### Computed band gap and effective electron mass for a set of crystals that contain germanium

For 8 crystals that contain germanium, the band gap and effective electron mass were calculated with vdW-DF-cx in SIESTA and are given in the table. Structures had been relaxed with rev-vdW-DF2 before these calculations.

| crystal | band gap (eV) | electron mass (mₑ) |
|---|---|---|
| Sc4GeTe7 (P-3m1) | 0.435 | 0.625 |
| MgGe2Sn3O6 (P4mm) | 1.298 | 0.456 |
| Sc2Ge2Se5 (P-3m1) | 0.889 | 0.257 |
| Sc2Ge2S5 (P-3m1) | 0.935 | 0.378 |
| ScGe2SbTe5 (P3m1) | 0.380 | 0.312 |
| Sc2Ge2Te5 (P-3m1) | 0.646 | 0.498 |
| Y2Ge2Te5 (P-3m1) | 0.946 | 0.612 |
| GeSnS2 (Pma2) | 0.643 | 0.316 |

Band gap does not follow effective electron mass in any clear way across these crystals. Of all entries, Sc4GeTe7 has the largest effective electron mass, at 0.625 mₑ, and Sc2Ge2Se5 the smallest, at 0.257 mₑ.